Table of minimum direct gaps for crystals of three elements

The table lists minimum direct gaps for 18 crystals of three elements, calculated at the G0W0@HSE06 level with VASP. All crystal structures are those relaxed with PBEsol before the present runs. Mean atomic masses are taken from the formulas, not from the calculations.

```
crystal,mean atomic mass (u),minimum direct gap (eV)
NbAlF8 (Amm2),27,10.00
ScNbF8 (Amm2),29,8.53
NbTlF8 (Amm2),45,5.86
ScCrO3 (R3c),29,5.28
MgZnS2 (P-4m2),38,4.64
CrBiO3 (R3c),62,3.88
NbCu3S4 (P-43m),51,3.30
ZnCd3S4 (P-43m),66,2.72
VCu3S4 (P-43m),46,2.60
AgBiS2 (R3m),95,2.60
CsNa2P (Heusler),52,2.26
ZnCd3Te4 (P-43m),114,2.03
CsNa2Sb (Heusler),75,2.01
ZnCd3Se4 (P-43m),90,1.97
CsNa2As (Heusler),63,1.80
KMnSb (P4/nmm),72,1.80
RbMnSb (P4/nmm),87,1.60
ZnGeAs2 (I-42d),72,1.31
```

Among these crystals, the largest minimum direct gap belongs to NbAlF8 and the smallest minimum direct gap to ZnGeAs2. In general, the mean atomic mass is lower where the minimum direct gap is larger. AgBiS2 and CsNa2As go against this tendency: AgBiS2 has the larger minimum direct gap (2.60 eV against 1.80 eV), yet its mean atomic mass is higher (95 u against 63 u). ZnCd3Te4 and ZnGeAs2 likewise break the trend. The minimum direct gap of ZnCd3Te4 is larger, at 2.03 eV compared with 1.31 eV, whereas its mean atomic mass is higher: 114 u against 72 u for ZnGeAs2. The minimum direct gap barely separates ZnCd3Te4 (2.03 eV) from CsNa2Sb (2.01 eV). The mean atomic mass does: 114 u against 75 u. The mean minimum direct gap is 8.13 eV for the 3 crystals that contain fluorine and 2.65 eV for all others.